## Table of minimum optical phonon frequency, bulk modulus, longitudinal speed of sound and entropy at 298 K for crystals that contain hafnium

Below are 9 crystals that contain hafnium. For each one the minimum optical phonon frequency, bulk modulus, longitudinal speed of sound and entropy at 298 K were calculated with PET-OMAD-S, using UPET 0.3.1.

| crystal | structure | min. optical phonon at Γ (cm⁻¹) | bulk modulus (GPa) | longitudinal speed of sound (km/s) | entropy at 298 K (J/(K·mol of atoms)) |
|---|---|---|---|---|---|
| HfTi2C3 | I4/mmm | 166.1 | 242.38 | 7.61 | 16.3 |
| ZrHfC2 | P4/mmm | 162.8 | 224.48 | 6.57 | 19.0 |
| HfTaC2 | P4/mmm | 152.3 | 267.54 | 5.96 | 20.3 |
| HfSi | Cmcm | 111.7 | 142.47 | 4.92 | 28.6 |
| HfAl | Cmcm | 103.8 | 112.20 | 4.91 | 31.1 |
| HfFeSi | Pnma | 101.9 | 178.61 | 5.37 | 27.2 |
| HfWSi | Pnma | 99.6 | 192.74 | 5.13 | 29.0 |
| HfPtRuSi2 | I-4m2 | 83.8 | 200.27 | 5.29 | 30.1 |
| HfTeS | F-43m | 45.2 | 36.79 | 2.87 | 38.5 |

Of all the crystals, HfTi2C3 has the highest minimum optical phonon frequency. It is 166.1 cm⁻¹. At the other end stands HfTeS, with 45.2 cm⁻¹. The entropy at 298 K and the minimum optical phonon frequency mostly move in opposite ways. A crystal with a higher entropy at 298 K usually has a lower minimum optical phonon frequency. Compare HfAl and HfWSi. The entropy at 298 K is higher for HfAl, 31.1 J/(K·mol of atoms) against 29.0 J/(K·mol of atoms). Still, the minimum optical phonon frequency of HfAl is higher, 103.8 cm⁻¹ against 99.6 cm⁻¹. 3 crystals in the table contain carbon. Their mean minimum optical phonon frequency is 160.4 cm⁻¹. The other crystals have a mean minimum optical phonon frequency of 91.0 cm⁻¹.